Density and mean nearest-neighbour distance of crystals that contain palladium

This table reports calculated density and mean nearest-neighbour distance for 12 crystals that contain palladium. The calculations used LDA in VASP. The column for mean atomic mass is derived from the formula and does not depend on the calculations.

\begin{tabular}{lrrrr}
\hline
crystal & structure & mean atomic mass (u) & density (g/cm³) & mean nearest-neighbour distance (Å) \\
\hline
InPd7 & Fm-3m & 107.47 & 12.16 & 2.748 \\
PdTe2 & CdI2 type & 120.54 & 8.52 & 2.683 \\
Cu3Pd3Sb2 & Pmm2 & 94.18 & 10.61 & 2.655 \\
Pd5PtGe3 & Amm2 & 105.01 & 12.04 & 2.495 \\
PdSi & rock salt & 67.25 & 7.29 & 2.483 \\
PdIrRu2Si2 & P-6m2 & 92.83 & 11.71 & 2.475 \\
PdPtSi & P-62m & 109.86 & 13.03 & 2.428 \\
NiPd4Pt3Si8 & Pm & 80.89 & 9.48 & 2.386 \\
Ni3PdPt4Si8 & Pm & 80.47 & 9.88 & 2.335 \\
Ni3PdSi4 & Pm & 49.35 & 6.66 & 2.282 \\
Be5Pd & F-43m & 25.25 & 4.91 & 2.203 \\
CoPdO2 & R-3m & 49.34 & 8.36 & 1.892 \\
\hline
\end{tabular}

The mean nearest-neighbour distance of InPd7, 2.748 Å, is the largest mean nearest-neighbour distance in the set. At the other end lies CoPdO2, with 1.892 Å. The data show a tendency for the mean atomic mass to be higher in crystals whose mean nearest-neighbour distance is larger. Cu3Pd3Sb2 and PdPtSi depart from this tendency. Cu3Pd3Sb2 has the larger mean nearest-neighbour distance (2.655 Å against 2.428 Å), yet its mean atomic mass (94.18 u) is lower than that of PdPtSi (109.86 u).